Using the unnamed code with HSEsol, the band gap, ionisation energy and electron affinity were calculated for each of 7 films with (100) faces, and the table records the results. All crystal structures had been relaxed beforehand with HSE06.

```
crystal,crystal structure,film,band gap (eV),ionisation energy (eV),electron affinity (eV)
MgSn2Pb2Se5(100),Imm2,8.3 Å,1.475,4.81,3.33
Zn2GeSnAs4(100),I-4,5.7 Å,0.465,5.21,4.74
MgZn2Hg2Te5(100),I-4m2,8.9 Å,1.711,5.56,3.85
Mg2InCuS4(100),I-42m,14.0 Å,2.205,5.80,3.60
Zn4CdTe4Se(100),Imm2,8.6 Å,2.485,5.91,3.42
Zn4CdTeSe4(100),Imm2,8.2 Å,2.365,6.02,3.65
ScHfTaO6(100),P4_2nm,9.6 Å,5.262,8.89,3.63
```

When the crystals were compared by band gap and by ionisation energy, a larger band gap was mostly matched by a higher ionisation energy. For MgSn2Pb2Se5(100) compared with Zn2GeSnAs4(100), the tendency was reversed. The band gap was 1.475 eV against 0.465 eV, while the ionisation energy was 4.81 eV against 5.21 eV, so MgSn2Pb2Se5(100) had the larger band gap and still the lower ionisation energy. In this set, the band gap ranged from 0.465 eV for Zn2GeSnAs4(100) to 5.262 eV for ScHfTaO6(100).